## Crystals that contain nickel: mean nearest-neighbour distance, formation energy and net spin moment per atom

The table holds 7 crystals that contain nickel. It lists their mean nearest-neighbour distance, formation energy and net spin moment per atom. GPAW was used to compute these with PBEsol. The column for mean atomic mass needs no calculation. It follows directly from the formula.

| crystal | structure | mean nearest-neighbour distance (Å) | formation energy (eV/atom) | mean atomic mass (u) | net moment per atom (μB) |
|---|---|---|---|---|---|
| NaNiF3 | cubic perovskite | 2.12 | -2.0528 | 28 | 0.000 |
| In2NiS4 | spinel | 2.33 | -0.4495 | 60 | 0.202 |
| Co3NiSiGe | P3m1 | 2.32 | -0.3433 | 56 | 0.161 |
| AlCoNiCu | I-4m2 | 2.50 | -0.2011 | 52 | 0.240 |
| FeNiPt2 | Pmmm | 2.63 | -0.1674 | 126 | 1.026 |
| MnCo2Ni4Pt | I4/mmm | 2.51 | -0.0164 | 75 | 1.155 |
| CoNi3 | Cu3Au type | 2.45 | 0.0125 | 59 | 0.914 |

The largest mean nearest-neighbour distance belongs to FeNiPt2, with 2.63 Å. The smallest belongs to NaNiF3, with 2.12 Å. Crystals with a larger mean nearest-neighbour distance mostly have a larger net spin moment per atom as well. This is a tendency, not a strict rule. Compare AlCoNiCu with CoNi3. The mean nearest-neighbour distance is larger for AlCoNiCu, at 2.50 Å against 2.45 Å. The net spin moment per atom of AlCoNiCu, 0.240 μB, is nevertheless smaller than that of CoNi3, 0.914 μB. AlCoNiCu has a mean nearest-neighbour distance of 2.50 Å, and MnCo2Ni4Pt one of 2.51 Å. These are nearly equal. The net spin moment per atom is 0.240 μB for AlCoNiCu but 1.155 μB for MnCo2Ni4Pt.